The table below lists the product of resistivity and mean free path, density of states near the Fermi level and Drude plasma energy of 8 crystals that contain niobium. All values were calculated with r2SCAN in the unnamed code.

| crystal | resistivity × mean free path (×10⁻¹⁶ Ω m²) | DOS within 0.2 eV of the Fermi level (states/eV per atom) | Drude plasma energy (eV) |
|---|---|---|---|
| Nb2VCN2 (Amm2) | 14.2 | 0.50 | 3.4 |
| NbNi2Si2 (I4/mmm) | 14.6 | 0.54 | 3.6 |
| TaNb2CN2 (Amm2) | 13.5 | 0.45 | 3.7 |
| NbSiC2 (R3m) | 14.5 | 0.44 | 3.8 |
| TiNb2CN2 (Amm2) | 10.4 | 0.68 | 4.0 |
| NbPd2 (Immm) | 8.5 | 0.59 | 6.0 |
| Nb2Mo (I4/mmm) | 6.3 | 0.88 | 7.5 |
| Ta3Nb (Fm-3m) | 4.3 | 1.32 | 8.8 |

When the crystals are compared in pairs, the one with the larger product of resistivity and mean free path usually has the lower Drude plasma energy. An exception to this tendency is formed by NbNi2Si2 and Nb2VCN2. The product of resistivity and mean free path of NbNi2Si2 is larger (14.6 ×10⁻¹⁶ Ω m² against 14.2 ×10⁻¹⁶ Ω m²), yet its Drude plasma energy (3.6 eV) is higher than that of Nb2VCN2 (3.4 eV).

These results do not indicate whether each crystal can be made. Some of the crystals have so far been described only on paper.